## Crystals of space group P6_3/mmc and their lattice parameter c and maximum zone-centre phonon frequency without LO shift

This covers 10 crystals of space group P6_3/mmc. For each one the table gives lattice parameter c and maximum zone-centre phonon frequency without LO shift, calculated with r2SCAN+D3(BJ) in VASP 6.6.1.

\begin{tabular}{lrr}
\hline
crystal & c (Å) & max. phonon at Γ, no LO shift (cm⁻¹) \\
\hline
InTe & 17.91 & 207.1 \\
InSe & 16.95 & 229.0 \\
VTe2 & 13.82 & 297.4 \\
InS & 16.32 & 297.7 \\
WSe2 & 13.07 & 310.9 \\
MoSe2 & 13.00 & 356.6 \\
SnS2 & 12.32 & 372.8 \\
TaS2 & 12.28 & 407.1 \\
VS2 & 12.04 & 450.1 \\
MoS2 & 12.32 & 475.8 \\
\hline
\end{tabular}

The highest maximum zone-centre phonon frequency without LO shift in the table belongs to MoS2 (475.8 cm⁻¹). The lowest belongs to InTe (207.1 cm⁻¹). Crystals with a larger lattice parameter c mostly have a lower maximum zone-centre phonon frequency without LO shift. It's a tendency, not a rule. TaS2 and MoS2 are a counterexample. With 12.32 Å against 12.28 Å, MoS2 has the larger lattice parameter c. But its maximum zone-centre phonon frequency without LO shift is higher: 475.8 cm⁻¹, against 407.1 cm⁻¹ for TaS2. Look at InS 297.7 cm⁻¹, InSe 229.0 cm⁻¹, InTe 207.1 cm⁻¹. One element goes down its group, and the maximum zone-centre phonon frequency without LO shift goes down every time. Of these crystals, 3 contain indium. Their mean maximum zone-centre phonon frequency without LO shift is 244.6 cm⁻¹, against 381.5 cm⁻¹ for the rest.